# Computed electron affinity and minimum direct gap for a set of films with (11-20) faces

The electron affinity and minimum direct gap given here for 20 films with (11-20) faces were obtained by calculation, with PBEsol as the method and GPAW as the code. The structures used here were relaxed beforehand with LDA, a separate method from the one used for the properties.

| crystal | crystal structure | film | electron affinity (eV) | minimum direct gap (eV) |
|---|---|---|---|---|
| ZnCdO2(11-20) | R3m | 8.3 Å | 4.87 | 0.8 |
| GaAlP2(11-20) | P3m1 | 5.7 Å | 4.63 | 1.4 |
| Al2GaP3(11-20) | P3m1 | 9.6 Å | 4.61 | 1.1 |
| GaInN2(11-20) | P3m1 | 8.3 Å | 4.58 | 0.8 |
| Al2AsP(11-20) | P3m1 | 5.9 Å | 4.53 | 1.4 |
| Ga2AsP(11-20) | R3m | 9.7 Å | 4.39 | 1.1 |
| GaInAsN(11-20) | R3m | 7.1 Å | 4.24 | 0.5 |
| Na2YTlF8(11-20) | – | 8 Å, Tl at the surface | 4.15 | 3.7 |
| BiSb(11-20) | R3m | 6.6 Å | 4.15 | 0.3 |
| Ga2SbP(11-20) | R3m | 8.1 Å | 3.93 | 1.3 |
| Cd2TeSe(11-20) | P3m1 | 6.6 Å | 3.84 | 1.8 |
| InCuPI(11-20) | R3m | 10.3 Å | 3.82 | 0.9 |
| CsICl2(11-20) | R-3m | 6.0 Å | 3.71 | 2.5 |
| GaInSb2(11-20) | R3m | 4.4 Å | 3.59 | 1.4 |
| AlInSbP(11-20) | R3m | 4.2 Å | 3.52 | 1.8 |
| CdPbTeSe(11-20) | R3m | 6.4 Å | 3.24 | 1.8 |
| LiGaO2(11-20) | R-3m | 7.2 Å | 3.19 | 2.6 |
| HfSiC2(11-20) | P3m1 | 10.0 Å | 2.45 | 1.4 |
| Na2YScF8(11-20) | – | 8 Å, Sc at the surface | 1.62 | 6.6 |
| NaYF4(11-20) | – | 8 Å, Y at the surface | 1.22 | 6.2 |

The largest minimum direct gap in this set belongs to Na2YScF8(11-20) (6.6 eV), and the smallest minimum direct gap belongs to BiSb(11-20) (0.3 eV). Across the table, crystals with a larger minimum direct gap mostly have a smaller electron affinity, although the link is not strict. One exception is Na2YTlF8(11-20) compared with HfSiC2(11-20). Although the minimum direct gap of Na2YTlF8(11-20) is larger, at 3.7 eV against 1.4 eV, its electron affinity of 4.15 eV is larger than the 2.45 eV of HfSiC2(11-20). If the crystals that contain sodium are taken separately, their 3 values of minimum direct gap average 5.5 eV, whereas the others average 1.3 eV.